**Maximum zone-centre phonon frequency without LO shift, formation energy, density and minimum optical phonon frequency for a set of crystals of space group Pmmn**

This table lists the maximum zone-centre phonon frequency without LO shift, formation energy, density and minimum optical phonon frequency of 8 crystals of space group Pmmn, which I calculated with SevenNet-0 in SevenNet 0.13.0.

```
crystal,"max. phonon at Γ, no LO shift (cm⁻¹)",formation energy (eV/atom),density (g/cm³),min. optical phonon at Γ (cm⁻¹)
HfTiN2,529.47,-1.808,9.843,91.5
ScInN2,492.06,-0.836,6.364,107.4
ZnSnO2,446.85,-1.088,6.062,-60.7
PtRu5,234.56,0.020,13.544,-89.5
NiPd,214.53,0.063,10.320,90.9
NiCu2Sn,211.68,-0.068,9.223,73.2
NiPd2Sn,194.00,-0.382,10.466,65.8
NiAg2Sn,178.13,0.029,9.511,16.9
```

- In this table NiPd reaches the highest formation energy, 0.063 eV/atom, while HfTiN2 has the lowest formation energy, -1.808 eV/atom.
- On the whole, a higher maximum zone-centre phonon frequency without LO shift goes with a lower formation energy in this table.
- Compare PtRu5 with NiPd2Sn. With 234.56 cm⁻¹ against 194.00 cm⁻¹, PtRu5 has a higher maximum zone-centre phonon frequency without LO shift, yet its formation energy of 0.020 eV/atom is higher than the -0.382 eV/atom of NiPd2Sn.
- Averaged over the 4 crystals that contain nickel, the formation energy is -0.089 eV/atom. For the rest it is -0.928 eV/atom.

If a phonon frequency below is negative, read it as imaginary. The structure is then not stable in this form.